# Calculated distance to the site's neighbours, change in volume per atom and density of states near the Fermi level for point defects in crystals that contain tungsten

The table lists the distance to the site's neighbours, change in volume per atom and density of states near the Fermi level of 18 point defects in crystals that contain tungsten. All values were calculated with r2SCAN in VASP 6.6.1.

| crystal | crystal structure | defect | mean distance to neighbours (Å) | change in volume (%) | DOS within 0.4 eV of the Fermi level (states/eV per atom) |
|---|---|---|---|---|---|
| WMo3C4 | P6_3/mmc | Cl-doped, cell of 32 atoms | 2.40 | 2.63 | 0.298 |
| TiAl6W | C2/m | Zr-doped, cell of 48 atoms | 2.82 | 0.93 | 0.250 |
| TaW2N3 | P-6m2 | 16.7% O | 2.43 | 10.75 | 0.355 |
| WMoAs2P2 | Cm | 25% Te | 2.67 | 4.36 | 0.288 |
| VWC2 | Pmm2 | 6.25% B | 2.20 | 0.63 | 0.663 |
| Nb2W2Mo | Cm | 10% Zr | 2.83 | 0.70 | 0.567 |
| WMo3N4 | P-3m1 | Nb-doped, cell of 32 atoms | 2.24 | 0.35 | 0.383 |
| Ta2WSi6 | C222 | 4.17% Sn | 2.90 | 1.87 | 0.255 |
| TaWMo3P5 | P3m1 | 20% Se | 2.61 | 2.76 | 0.489 |
| PdIr2W | P-6m2 | 25% Au, +0.75% biaxial strain in the (0001) plane | 2.82 | 0.86 | 0.560 |
| WMoSi3Ge | Cm | 25% Ga | 2.66 | 0.00 | 0.207 |
| WSi4C5 | R3m | 6.67% P | 2.29 | 2.64 | 0.210 |
| Ru6WMo | P-6m2 | 8.33% Ag | 2.75 | 1.11 | 0.791 |
| W2MoN3 | P-62c | V-doped, cell of 36 atoms | 2.17 | −0.85 | 0.524 |
| HfWN2 | P-6 | 16.7% Mo | 2.02 | −0.08 | 0.151 |
| Al12W | Im-3 | Ga-doped, cell of 26 atoms | 2.82 | −0.04 | 0.308 |
| TaWMo2Si8 | Pmmm | 12.5% In | 2.78 | 5.88 | 0.286 |
| W | bcc | La-doped, cell of 32 atoms | 2.80 | 1.62 | 0.439 |

The distance to the site's neighbours ranges from 2.02 Å for HfWN2 with 16.7% Mo to 2.90 Å for Ta2WSi6 with 4.17% Sn. No clear tendency links the distance to the site's neighbours to the change in volume per atom in these data.